### Distance to the site's neighbours, maximum gap near the Fermi level and change in volume per atom in point defects in crystals that contain oxygen

None of the numbers in this table were measured. They are the distance to the site's neighbours, maximum gap near the Fermi level and change in volume per atom of 16 point defects in crystals that contain oxygen, computed with r2SCAN+D3(BJ) in the unnamed plane-wave code.

```
crystal     crystal structure                      defect  mean distance to neighbours (Å)  max. gap near the Fermi level (eV)  change in volume (%)
GaAgO2                 Pna2_1  Se-doped, cell of 32 atoms                            2.365                               0.226                   3.6
Ta2VO6               P4_2/mnm   F-doped, cell of 36 atoms                            2.188                               0.288                   0.4
AgSbO3                  Fd-3m   P-doped, cell of 40 atoms                            1.726                               0.744                  −4.2
HgO                      Pnma  Al-doped, cell of 32 atoms                            1.784                               1.133                  −2.9
NiO2                CdI2 type  Pd-doped, cell of 54 atoms                            1.968                               1.255                   1.0
BaTiO3                   Amm2  Mo-doped, cell of 40 atoms                            2.018                               1.622                  −0.3
K3Ta2NbO9              P4/mmm  Cl-doped, cell of 60 atoms                            2.404                               2.140                   2.0
Ti4Bi2O11                C2/m  Se-doped, cell of 34 atoms                            2.486                               2.338                   6.5
Al4Bi2O9                 Pbam  Se-doped, cell of 30 atoms                            2.456                               2.349                   5.6
ZrO2                   P2_1/c  Mg-doped, cell of 24 atoms                            2.171                               3.346                  −0.7
YTaO4                    P2/c                    12.5% Se                            2.486                               3.376                  17.5
Al2Ga2SnO8               C2/m                     2.5% Cl                            2.406                               3.512                   2.9
AlGa3O6                    R3  Zn-doped, cell of 40 atoms                            2.047                               3.949                   0.4
MgAl2O4                  Cmcm  Se-doped, cell of 70 atoms                            2.256                               4.294                   3.3
ZrHfO4                  P-4m2                       25% Y                            2.290                               4.707                   2.4
RbCOF3                 P2_1/c  Cs-doped, cell of 48 atoms                            3.262                               7.198                   2.2
```

No crystal here exceeds YTaO4 with 12.5% Se in change in volume per atom, which reaches 17.5 %, and none falls below P-doped AgSbO3, at −4.2 %. The change in volume per atom and the distance to the site's neighbours are broadly linked, in that crystals with a larger change in volume per atom mostly show a larger distance to the site's neighbours.

The tendency does not hold everywhere. Compared with Cs-doped RbCOF3, Se-doped GaAgO2 has a larger change in volume per atom (3.6 % against 2.2 %) but a smaller distance to the site's neighbours (2.365 Å against 3.262 Å). On average, the change in volume per atom is 6.6 % for the 3 crystals that contain tantalum and 1.5 % for the remaining ones.